Crystals of two elements: calculated isotopically pure lattice thermal conductivity at 300 K and elastic constant C11

This table gives the isotopically pure lattice thermal conductivity at 300 K and elastic constant C11 for 6 crystals of two elements. The values come from calculations with PBEsol, done in Quantum ESPRESSO 7.5.

| crystal | structure | lattice thermal conductivity at 300 K, single isotopes (W/(m K)) | C11 (GPa) |
|---|---|---|---|
| Li3P | P6_3/mmc | 3.2 | 101.92 |
| BSb | zinc blende | 635.3 | 193.34 |
| Sr2Si | antifluorite | 5.4 | 66.97 |
| SrTe | rock salt | 9.6 | 87.52 |
| GeC | R-3m | 213.1 | 381.87 |
| HfC | zinc blende | 57.1 | 170.30 |

The elastic constant C11 is highest for GeC, with 381.87 GPa. It is lowest for Sr2Si, with 66.97 GPa. The table shows a link between the two properties. A higher isotopically pure lattice thermal conductivity at 300 K mostly comes with a higher elastic constant C11. BSb does not fit the pattern when set beside GeC. Its isotopically pure lattice thermal conductivity at 300 K is higher (635.3 W/(m K) against 213.1 W/(m K)). Its elastic constant C11 is lower (193.34 GPa against 381.87 GPa).